### Calculated maximum atomic spin moment and maximum gap near the Fermi level of point defects in crystals that contain hafnium

What follows are 9 point defects in crystals that contain hafnium with their maximum atomic spin moment and maximum gap near the Fermi level. Every value comes from our own HSE06@PBE calculations in GPAW. We did not relax the structures again here. They come from an earlier relaxation with PBE.

| crystal | crystal structure | defect | max. spin moment of an atom (μB) | max. gap near the Fermi level (eV) |
|---|---|---|---|---|
| ZrHfO4 | P-4m2 | Hf vacancy, cell of 23 atoms | 0.42 | 3.21 |
| Li8HfO6 | R-3 | 16.7% N | 0.26 | 3.54 |
| HfSnO4 | Cmmm | N-doped, cell of 24 atoms | 0.28 | 2.76 |
| La2HfWO8 | Pc | La vacancy (site 1 of 2), cell of 23 atoms | 0.39 | 2.01 |
| Zr3HfO8 | Pmm2 | N-doped, cell of 24 atoms | 0.23 | 3.12 |
| Sr2Hf7O16 | R-3 | Nb-doped, cell of 25 atoms | 0.65 | 4.25 |
| HfO2 | P2_1/c | 12.5% N | 0.24 | 2.94 |
| HfSiO4 | I4_1/amd | As-doped, cell of 36 atoms | 0.30 | 2.23 |
| HfSn3O8 | Pmmm | N-doped, cell of 24 atoms | 0.30 | 2.74 |

No crystal in the table has a maximum atomic spin moment above that of Nb-doped Sr2Hf7O16 (0.65 μB) or below that of N-doped Zr3HfO8 (0.23 μB). Do not look for a trend between the maximum atomic spin moment and the maximum gap near the Fermi level here, because the table does not show one.